For 11 crystals of space group Cm I calculated density and mean nearest-neighbour distance with PET-MAD-S 1.6+D3(BJ). The runs were done in UPET 0.3.1, and the results are in the table. Mean atomic mass comes from the formula alone, not from the calculations.

<table>
<tr><th>crystal</th><th>density (g/cm³)</th><th>mean nearest-neighbour distance (Å)</th><th>mean atomic mass (u)</th></tr>
<tr><td>Bi3SbTe6</td><td>7.3</td><td>3.050</td><td>151</td></tr>
<tr><td>BiSb3Te6</td><td>6.7</td><td>3.016</td><td>134</td></tr>
<tr><td>GaIn4As5</td><td>5.6</td><td>2.570</td><td>90</td></tr>
<tr><td>Mo2Se3S</td><td>6.4</td><td>2.465</td><td>77</td></tr>
<tr><td>MoSeS</td><td>5.9</td><td>2.443</td><td>69</td></tr>
<tr><td>Sn3SeS5</td><td>4.7</td><td>2.577</td><td>66</td></tr>
<tr><td>MgCd5S6</td><td>4.4</td><td>2.491</td><td>65</td></tr>
<tr><td>As4P3Br3</td><td>4.0</td><td>2.486</td><td>63</td></tr>
<tr><td>TaNbO5</td><td>6.1</td><td>1.872</td><td>51</td></tr>
<tr><td>MgGe2SnN4</td><td>5.4</td><td>1.900</td><td>43</td></tr>
<tr><td>AlGa3O6</td><td>5.5</td><td>1.848</td><td>33</td></tr>
</table>

Mean nearest-neighbour distance ranges from 1.848 Å for AlGa3O6 to 3.050 Å for Bi3SbTe6. In most cases, the crystal with the larger mean nearest-neighbour distance also has the higher mean atomic mass. The tendency breaks for Sn3SeS5 and Mo2Se3S. Although the mean nearest-neighbour distance of Sn3SeS5 (2.577 Å) is larger than that of Mo2Se3S (2.465 Å), the mean atomic mass of Sn3SeS5 (66 u) is lower than that of Mo2Se3S (77 u). MgCd5S6 and MoSeS are another exception: MgCd5S6 has the larger mean nearest-neighbour distance (2.491 Å against 2.443 Å), yet its mean atomic mass is lower (65 u against 69 u).